Listed here are 13 crystals that contain platinum with their volume per atom, maximum atomic spin moment and formation energy. All values were calculated with PBE+U in VASP.

\begin{tabular}{lrrrr}
\hline
crystal & structure & volume per atom (Å³) & max. spin moment of an atom (μB) & formation energy (eV/atom) \\
\hline
Ca7CoPt2O12 & C2 & 12.8 & 2.69 & -2.549 \\
CsCoPtF6 & Imma & 17.6 & 2.79 & -2.191 \\
Li2MnPtO4 & P2/c & 10.3 & 4.59 & -1.757 \\
Cr2In6PtO8 & R-3m & 15.8 & 2.92 & -1.632 \\
Gd2NiPtP2 & Pmc2\_1 & 18.6 & 6.92 & -1.255 \\
Gd2Al3Pt6 & R-3c & 18.4 & 6.90 & -1.030 \\
Gd6CoPt7 & R-3 & 21.2 & 6.92 & -0.974 \\
Gd3Pt8Sn3 & Pnnm & 20.2 & 6.91 & -0.817 \\
GdPt3Si & P4/nmm & 18.9 & 6.89 & -0.807 \\
EuPt2Ge & Pnma & 19.9 & 6.70 & -0.777 \\
Gd6Fe7Pt16 & Fm-3m & 17.5 & 6.97 & -0.668 \\
Eu2Ga10PtOs2 & P4/mbm & 18.0 & 6.68 & -0.386 \\
Gd3Au6PtB2 & R-3m & 18.6 & 7.04 & -0.286 \\
\hline
\end{tabular}

Of all entries, Gd3Au6PtB2 has the highest formation energy (-0.286 eV/atom) and Ca7CoPt2O12 the lowest (-2.549 eV/atom). Crystals with a larger maximum atomic spin moment mostly have a higher formation energy as well. Compared with Eu2Ga10PtOs2, Gd2NiPtP2 has the larger maximum atomic spin moment (6.92 μB against 6.68 μB), but its formation energy, -1.255 eV/atom, is lower than the -0.386 eV/atom of Eu2Ga10PtOs2. In the data for Gd6CoPt7 and EuPt2Ge, too, the tendency does not hold. The maximum atomic spin moment is larger for Gd6CoPt7 (6.92 μB) than for EuPt2Ge (6.70 μB), yet the formation energy of Gd6CoPt7 is lower, with -0.974 eV/atom against -0.777 eV/atom. Gd2NiPtP2 and Gd3Au6PtB2 have nearly the same maximum atomic spin moment (6.92 μB and 7.04 μB) but clearly different values of formation energy (-1.255 eV/atom and -0.286 eV/atom). A mean formation energy of -1.979 eV/atom holds for the 3 crystals that contain oxygen, against -0.919 eV/atom for all others.